### Table of band gaps for crystals that contain phosphorus

The workflow computed band gaps for 20 crystals that contain phosphorus. It used PBE as the method and PySCF 2.15.1 as the program. The results are collected in the following table. PBEsol was used for an earlier relaxation of the crystal structures. Unlike the other values, the mean atomic mass requires no calculation. The formula determines it.

```
crystal     structure  mean atomic mass (u)  band gap (eV)
Al2Pt4P3I3       P3m1                108.99           0.00
In3SbAsP         P3m1                 95.35           0.00
In6As5P          P3m1                 91.21           0.00
GaInSbP          Pmm2                 84.32           0.00
In4AsP3            Cm                 78.39           0.35
CdGeAsP           R3m                 72.73           0.00
BaPCl              Cc                 67.92           0.57
Ga4As3P          Pmm2                 66.83           0.75
GaIn2P3          P3m1                 65.38           0.58
Zn2PBr             P2                 60.41           0.45
Cu6AsP3          R-3m                 54.91           0.00
RuP4              P-1                 44.99           1.08
LuPO4          P6_222                 44.99           5.54
Al3As2P            Cc                 43.63           1.58
B2SbP           P-4m2                 43.59           0.60
Al3AsP2            Cm                 36.30           1.52
Mg3AsP          P-3m1                 35.76           1.06
K5PS4Cl2         Amm2                 35.47           2.75
Al2PN           P-4m2                 24.74           0.00
Ca3PH3          Pm-3m                 22.03           2.21
```

The data show an inverse tendency. A larger band gap generally comes with a lower mean atomic mass. Ga4As3P and Al2PN are an example of an exception. Although the band gap of Ga4As3P is larger, at 0.75 eV against 0.00 eV, its mean atomic mass is higher, at 66.83 u against 24.74 u. The comparison of LuPO4 with Mg3AsP gives another exception. LuPO4 reaches the larger band gap of the two, with 5.54 eV for LuPO4 and 1.06 eV for Mg3AsP. For mean atomic mass, the value of LuPO4 is higher, with 44.99 u for LuPO4 and 35.76 u for Mg3AsP. These calculations do not show whether all of the crystals can be made. Some of them exist only on paper.